The table below lists the band gap and layer spacing of 10 sheets that contain zinc. All values were calculated with PBE+D3(BJ) in GPAW.

```
crystal        form  band gap (eV)  layer spacing (Å)
ZnCl2      4 layers           4.32              5.853
ZnCdCl4    2 layers           3.92              5.886
ZnAl2P2I2  2 layers           1.04              6.028
ZnGeBr6    3 layers           1.36              6.172
Zn2NCl     4 layers           0.00              6.480
MnZnPCl    3 layers           0.00              6.557
MgZnAsCl   2 layers           0.00              6.717
ZnPbSe2    4 layers           0.67              7.904
ZnPbTe2    2 layers           0.92              8.400
Ta2ZnS4    2 layers           0.00             12.043
```

The layer spacing and the band gap tended to move in opposite directions: where the layer spacing was larger, the band gap was usually smaller. An exception to this tendency was ZnPbTe2: its layer spacing was larger than that of Zn2NCl (8.400 Å against 6.480 Å), yet its band gap was larger (0.92 eV against 0.00 eV). A mean layer spacing of 6.299 Å was found for the 5 crystals that contain chlorine, and one of 8.109 Å for the rest. Among these crystals, ZnCl2 had the smallest layer spacing (5.853 Å) and Ta2ZnS4 the largest (12.043 Å).